For 14 films that contain arsenic the table gives mean nearest-neighbour distance, ionisation energy and band gap. The numbers were calculated with r2SCAN, run in VASP.

```
crystal              crystal structure    film  mean nearest-neighbour distance (Å)  ionisation energy (eV)  band gap (eV)
PdAs2O6(11-20)                   P-31m   9.8 Å                                1.821                   6.809          0.443
Al5SbAs3P(11-20)                   R3m   4.0 Å                                2.385                   5.876          2.252
Al3AsP2(010)                      Imm2  17.6 Å                                2.364                   5.722          1.334
AlAs(110)                  zinc blende  12.2 Å                                2.437                   5.620          1.377
Al4GaAs5(010)                       Cm   8.0 Å                                2.430                   5.577          1.479
AlGaSbAs(11-20)                   P3m1   4.2 Å                                2.449                   5.568          1.868
In2AsP(11-20)                      R3m   8.4 Å                                2.556                   5.299          1.384
Al4GaSb2As3(11-20)                 R3m   8.3 Å                                2.482                   5.290          1.196
Ga2SbAs(11-20)                    P3m1   8.3 Å                                2.482                   5.156          1.323
Ga2In3Sb2As3(11-20)                R3m   6.5 Å                                2.586                   5.024          0.544
RhAsTe(001)                      P2_13  15.4 Å                                2.506                   4.992          0.220
In3SbAsP(010)                     Imm2   6.6 Å                                2.636                   4.882          0.434
Al2BAs3(010)                      Imm2  22.8 Å                                2.225                   4.836          0.894
LaAs(001)                    rock salt   6.2 Å                                2.976                   3.758          0.373
```

Looking at mean nearest-neighbour distance, the range runs from 1.821 Å for PdAs2O6(11-20) up to 2.976 Å for LaAs(001). Mean nearest-neighbour distance and ionisation energy roughly move against each other: where the mean nearest-neighbour distance is larger, the ionisation energy is mostly lower. Compare In2AsP(11-20) and Al2BAs3(010). The mean nearest-neighbour distance of In2AsP(11-20) is larger (2.556 Å against 2.225 Å), but its ionisation energy is higher (5.299 eV against 4.836 eV).